Below you'll find 17 films that contain scandium with their surface energy and mean nearest-neighbour distance. These are calculated values. The method was PET-MAD-S 1.6, run in UPET.

\begin{tabular}{lrrrr}
\hline
crystal & crystal structure & film & surface energy (J/m²) & mean nearest-neighbour distance (Å) \\
\hline
ScTaC2(11-20) & R-3m & 6.3 Å & 3.152 & 2.094 \\
ScTaN2(11-20) & P6\_3/mmc & 6.1 Å & 3.030 & 2.083 \\
ScInN2(11-20) & R-3m & 4.9 Å & 2.540 & 2.184 \\
Sc2GaInN4(010) & P2\_1/m & 4.7 Å & 2.376 & 1.991 \\
ScAgGe(10-10) & P-62m & 13.8 Å & 1.458 & 2.687 \\
ScAuSn(110) & half-Heusler & 11.3 Å & 1.404 & 2.764 \\
ScInCu2(110) & Heusler & 4.5 Å & 1.377 & 2.693 \\
ScAl2GaO6(10-10) & P-3m1 & 8.2 Å & 1.307 & 1.852 \\
Sc4AlN5(110) & I4/mmm & 4.5 Å & 1.307 & 2.063 \\
Sc3In(111) & Cu3Au type & 5.2 Å & 1.282 & 3.095 \\
ScCd(110) & CsCl type & 14.8 Å & 1.240 & 3.042 \\
ScZnInO4(11-20) & R3m & 8.5 Å & 1.237 & 1.992 \\
Sc2InN3(010) & Immm & 4.6 Å & 1.179 & 2.205 \\
YScN2(110) & P4/mmm & 9.4 Å & 1.082 & 2.238 \\
ScCu2N2Cl(11-20) & P-6m2 & 7.9 Å & 0.705 & 2.026 \\
ScTlSe2(11-20) & R-3m & 5.9 Å & 0.666 & 2.760 \\
ScAlIn2As4(11-20) & P3m1 & 10.6 Å & 0.617 & 2.549 \\
\hline
\end{tabular}

Mean nearest-neighbour distance and surface energy don't seem to be related here in any clear way. The mean nearest-neighbour distance of Sc3In(111) is the largest here, 3.095 Å. The mean nearest-neighbour distance of ScAl2GaO6(10-10) is the smallest, 1.852 Å. Sc2GaInN4(010) and ScZnInO4(11-20) have nearly the same mean nearest-neighbour distance, 1.991 Å and 1.992 Å. Their surface energy differs clearly, 2.376 J/m² against 1.237 J/m².